**Maximum atomic spin moment and gap between filled and empty levels of point defects in crystals that contain caesium**

The table below lists the maximum atomic spin moment and gap between filled and empty levels of 8 point defects in crystals that contain caesium. All values were calculated with PBE0 in VASP 6.6.1. The structures were not relaxed at the level used here. They were relaxed beforehand with PBEsol.

| crystal | crystal structure | defect | max. spin moment of an atom (μB) | gap between filled and empty levels (eV) |
|---|---|---|---|---|
| Cs4LiFeBr8 | P4/mmm | Br vacancy (next to 1 Li), cell of 27 atoms | 3.413 | 1.1 |
| Cs2TiCl6 | Fm-3m | S-doped, cell of 36 atoms | 0.512 | 2.2 |
| CsICl2 | R-3m | S-doped, cell of 32 atoms | 0.484 | 2.2 |
| CsHgSb | P6_3/mmc | Ge-doped, cell of 24 atoms | 0.472 | 1.1 |
| Cs2Mg2I3Br3 | P-6m2 | Mg vacancy, cell of 29 atoms | 0.314 | 1.3 |
| CsF | rock salt | Cs vacancy, cell of 31 atoms | 0.117 | 0.0 |
| CsRbSnI6 | F-43m | Sb-doped, cell of 36 atoms | 0.041 | 0.7 |
| Cs2PtI6 | Fm-3m | Cs vacancy, cell of 35 atoms | 0.035 | 0.4 |

The maximum atomic spin moment ranges from 0.035 μB for the Cs vacancy in Cs2PtI6 to 3.413 μB for the Br vacancy in Cs4LiFeBr8. In general, the maximum atomic spin moment rises with the gap between filled and empty levels, though not in every case. S-doped CsICl2 and the Br vacancy in Cs4LiFeBr8 run against this tendency. S-doped CsICl2 has the larger gap between filled and empty levels (2.2 eV against 1.1 eV), yet its maximum atomic spin moment is smaller (0.484 μB against 3.413 μB).